The table gives calculated density, volume per atom and formation energy for 6 crystals that contain magnesium. The calculations were done in MACE 0.3.16 at the MACE-MPA-0 level.

\begin{tabular}{lrrr}
\hline
crystal & density (g/cm³) & volume per atom (Å³) & formation energy (eV/atom) \\
\hline
Mg2As2O7 (C2/m) & 3.789 & 12.37 & -2.0079 \\
Mg4ZnCdAs4 (Pm) & 4.373 & 21.82 & -0.4442 \\
Mg9Zn2CdO12 (C2/m) & 4.491 & 10.07 & -2.4386 \\
Mg3Cd (P6\_3/mmc) & 3.513 & 21.90 & -0.0722 \\
Mg3Zn3Cd2O8 (P3m1) & 4.832 & 13.36 & -1.8833 \\
MgSO (R3) & 2.873 & 13.94 & -1.5001 \\
\hline
\end{tabular}

Every crystal sits in the same place whether we order the table by volume per atom or by formation energy. Mg3Cd comes out with the largest volume per atom in the table, 21.90 Å³, while Mg9Zn2CdO12 has the smallest, 10.07 Å³.